Crystals of space group Amm2: formation energy, density and mean nearest-neighbour distance

This entry records formation energy, density and mean nearest-neighbour distance for 9 crystals of space group Amm2. None of the values are measured: each comes from an r2SCAN+D3(BJ) calculation in VASP 6.6.1.

| crystal | formation energy (eV/atom) | density (g/cm³) | mean nearest-neighbour distance (Å) |
|---|---|---|---|
| Al3B5N8 | -1.0474 | 2.4 | 1.5074 |
| AlBAsN | -0.6458 | 3.3 | 1.6639 |
| NbAlF8 | -3.4249 | 3.5 | 1.7627 |
| Al3PN2 | -0.3867 | 2.1 | 1.9271 |
| NbInF8 | -3.0803 | 4.9 | 1.9746 |
| Ga3PN2 | -0.0448 | 5.3 | 2.0071 |
| MgCd2SnO4 | -1.5648 | 6.0 | 2.0470 |
| Ba3PbO4 | -2.5071 | 7.0 | 2.5117 |
| WMoSe4 | -0.6828 | 8.0 | 2.5269 |

The highest density in the table belongs to WMoSe4 (8.0 g/cm³), and the lowest to Al3PN2 (2.1 g/cm³). Taken across the table, the crystals with the higher density mostly show the larger mean nearest-neighbour distance too. AlBAsN goes against this: its density is higher than that of Al3PN2 (3.3 g/cm³ against 2.1 g/cm³), yet its mean nearest-neighbour distance is smaller (1.6639 Å against 1.9271 Å).